Crystals of space group P4/mmm: mean nearest-neighbour distances

What follows are calculated mean nearest-neighbour distances for 14 crystals of space group P4/mmm. I did the calculations in UPET 0.3.1 at the PET-OMat-S level. I added the mean atomic mass for comparison, but it comes straight from the formula rather than from the calculations.

<table>
<tr><th>crystal</th><th>mean nearest-neighbour distance (Å)</th><th>mean atomic mass (u)</th></tr>
<tr><td>Pt3Ir</td><td>2.754</td><td>194.4</td></tr>
<tr><td>LiCdPt6</td><td>2.748</td><td>161.2</td></tr>
<tr><td>BaSrTi2O6</td><td>2.157</td><td>41.7</td></tr>
<tr><td>In4AgAu</td><td>2.905</td><td>127.4</td></tr>
<tr><td>Mn4Co3Ni</td><td>2.481</td><td>56.9</td></tr>
<tr><td>TiAgIr2</td><td>2.755</td><td>135.0</td></tr>
<tr><td>InAg6Si</td><td>2.884</td><td>98.8</td></tr>
<tr><td>VW</td><td>2.668</td><td>117.4</td></tr>
<tr><td>LaZn2Re</td><td>2.680</td><td>114.0</td></tr>
<tr><td>NbGaCo2</td><td>2.541</td><td>70.1</td></tr>
<tr><td>ZnRu2Si</td><td>2.542</td><td>73.9</td></tr>
<tr><td>Sr2NbFeO6</td><td>2.136</td><td>42.0</td></tr>
<tr><td>Sr2ZrMnO6</td><td>2.134</td><td>41.7</td></tr>
<tr><td>Fe7Co4Ni3</td><td>2.460</td><td>57.3</td></tr>
</table>

There is a loose tendency for crystals with a larger mean nearest-neighbour distance to have a higher mean atomic mass too. I'd point out In4AgAu and Pt3Ir as a counterexample. In4AgAu has a mean nearest-neighbour distance of 2.905 Å and Pt3Ir one of 2.754 Å, while their mean atomic masses are 127.4 u and 194.4 u, so the mean atomic mass of In4AgAu is lower. InAg6Si and LiCdPt6 likewise do not fit. Although the mean nearest-neighbour distance of InAg6Si is larger (2.884 Å versus 2.748 Å), InAg6Si has a mean atomic mass of 98.8 u, which is lower than the 161.2 u I got for LiCdPt6.